What follows is a set of 10 crystals of space group I-4m2, with the elastic constant C11, estimated Vickers hardness and band gap of each worked out by calculation with PBEsol in VASP 6.6.1.

```
crystal,C11 (GPa),estimated Vickers hardness (GPa),band gap (eV)
Al2GaN3,390,17.3,3.14
AlB2P3,271,13.9,0.44
Al3P2N,202,8.1,0.80
Al5Sb2P3,130,5.6,0.80
Ge5C,154,8.2,0.00
Ga2InAs2P,126,5.7,0.36
In5As2P3,109,4.5,0.15
Al2Ga2InP5,150,6.8,1.23
Ga3In2As4P,121,5.5,0.15
Ga2InAs3,116,5.3,0.00
```

The elastic constant C11 and the estimated Vickers hardness move together for most of these crystals, a higher elastic constant C11 generally coming with a higher estimated Vickers hardness. The comparison of Al3P2N with Ge5C goes against the trend. With 202 GPa to 154 GPa, Al3P2N has the higher elastic constant C11, but with 8.1 GPa to 8.2 GPa, its estimated Vickers hardness is the lower of the two.